The table below lists the density of states near the Fermi level and Fermi velocity of 8 crystals that contain selenium, calculated with optB88-vdW in VASP 6.6.1. Before these calculations, all structures were relaxed with a different method, PBE+D3(BJ).

| crystal | structure | DOS within 0.2 eV of the Fermi level (states/eV per atom) | mean Fermi velocity (×10⁵ m/s) |
|---|---|---|---|
| NbSeS | R3m | 0.91 | 2.3 |
| AuBiSeS | R3m | 0.26 | 4.1 |
| AuSbSeS | R3m | 0.71 | 4.1 |
| TaSe2 | CdI2 type | 0.49 | 5.6 |
| GaAuSeS | R3m | 0.19 | 3.4 |
| ReSeS | R3m | 0.72 | 3.4 |
| TaTeSe | R3m | 0.83 | 2.7 |
| VSe2 | CdI2 type | 0.81 | 3.0 |

Sorting the table by density of states near the Fermi level shows the Fermi velocity mostly decreasing as the density of states near the Fermi level increases. The rule does not hold for every pair. Although AuSbSeS has the higher density of states near the Fermi level (0.71 states/eV per atom, compared with 0.19 states/eV per atom for GaAuSeS), its Fermi velocity of 4.1 ×10⁵ m/s is higher than the 3.4 ×10⁵ m/s of GaAuSeS. The highest density of states near the Fermi level in the table, 0.91 states/eV per atom, is found for NbSeS. At the other end, GaAuSeS has the lowest density of states near the Fermi level, 0.19 states/eV per atom. Among the crystals that contain gold, 3 in number, the mean density of states near the Fermi level is 0.39 states/eV per atom, against 0.75 states/eV per atom among the others. Calculations of this kind do not show whether all of these crystals can be made, and some of them exist only on paper.